**Maximum atomic spin moment and volume per atom in a set of crystals of space group Cmcm**

For 15 crystals of space group Cmcm the calculated maximum atomic spin moment and volume per atom are given below. The calculations used PBE+U and were run in VASP.

```
crystal      max. spin moment of an atom (μB)  volume per atom (Å³)
VPO4                                      1.9                 11.29
VCuSiO4                                   2.0                 10.59
La3NiPbO8                                 2.0                 15.57
RbLiCrO3                                  2.1                 13.30
VWO3F2                                    2.7                 13.82
La3CoPbO8                                 3.0                 15.83
K3CrCuO4                                  3.6                 18.05
Mn2NiBiO6                                 3.7                 13.21
AlIn2Fe3O9                                4.2                 11.53
SrMn2Ru2O9                                4.2                 13.90
SrMn2Sn2O7                                4.6                 17.73
EuRu2BP                                   6.6                 15.89
Eu2AlIr4Si4                               6.7                 18.81
Gd2CdRh2Sn3                               6.9                 23.11
GdAl4Ni                                   6.9                 17.51
```

Averaged over the 11 crystals that contain oxygen, the maximum atomic spin moment is 3.1 μB. For the rest it is 6.8 μB. On the whole, the volume per atom rises with the maximum atomic spin moment: where the maximum atomic spin moment is larger, the volume per atom is mostly larger too. For AlIn2Fe3O9 and La3NiPbO8 the order is different: AlIn2Fe3O9 has the larger maximum atomic spin moment (4.2 μB versus 2.0 μB), while its volume per atom (11.53 Å³) is smaller than that of La3NiPbO8 (15.57 Å³). Calculations of this kind do not show whether all of these crystals can be made. Some of them exist only on paper.